The volume per atom and band gap of 19 crystals that contain yttrium were computed with VASP 6.6.1, using PBE, and are shown in the following table.

```
crystal     structure  volume per atom (Å³)  band gap (eV)
Y2Sc3InP6          Cm                  20.6          0.000
YVO4         I4_1/amd                  13.6          2.798
LaYRu4As4        C2/m                  18.4          0.000
LaYAl4          F-43m                  21.5          0.000
Y2Sc3Al3N8         Cm                  11.6          0.941
LaLuY2O6         P3m1                  14.2          3.962
YZrHfTi            Cm                  23.5          0.000
YCo6Ge6        P6/mmm                  13.6          0.000
YAl3PN3            Cm                  14.3          1.208
Y2Al2BN5          R3m                  12.7          1.202
Cs2YAuCl6       Fm-3m                  31.8          2.020
Y2Al5BN8         P3m1                  11.8          1.560
Y2VGaO7            Cm                  14.8          2.802
YSc2Al3N6          Cm                  11.1          1.036
YPt2Si2        P4/nmm                  17.4          0.000
Y4ScInN6           Cm                  14.0          0.678
Y2ScAlN4         P4mm                  12.8          0.271
YInBN3           I4mm                  13.5          0.220
LaYCl6            P-3                  25.9          3.764
```

The largest volume per atom in the table belongs to Cs2YAuCl6, at 31.8 Å³. The smallest belongs to YSc2Al3N6, at 11.1 Å³. Sorting the crystals by band gap does not bring the volume per atom into any recognisable order. The mean volume per atom is 12.7 Å³ for the 8 crystals that contain nitrogen and 19.6 Å³ for all others.